## Computed lattice parameter a, formation energy and density for crystals of space group Im-3m that contain nickel

This entry records the lattice parameter a, formation energy and density of 11 crystals of space group Im-3m that contain nickel. The values came from PBEsol calculations run in GPAW 26.7.0.

```
crystal     a (Å)  formation energy (eV/atom)  density (g/cm³)
Ni7Ru       5.597                       0.190             9.70
Zn4Ni       5.437                      -0.018             6.62
NiAu4       5.721                       0.349            15.02
Ti3Ni5      5.811                      -0.315             7.40
Hf4Ni7Ge6   7.820                      -0.648            10.84
NiHg4       6.031                      -0.046            13.03
Al4CoNi3    5.720                      -0.640             6.08
K4MgNi3F12  7.998                      -2.416             3.80
Ti3AlNi4    5.899                      -0.436             6.56
K4Mg3NiF12  7.986                      -3.001             3.37
Cd4Ni       5.958                       0.019             7.98
```

The table showed a tendency for the formation energy to be higher in crystals whose density was higher. Against this tendency, the formation energy of Hf4Ni7Ge6 (-0.648 eV/atom) was lower than that of Zn4Ni (-0.018 eV/atom), even though Hf4Ni7Ge6 had the higher density (10.84 g/cm³ against 6.62 g/cm³). The formation energy ranged from -3.001 eV/atom for K4Mg3NiF12 up to 0.349 eV/atom for NiAu4.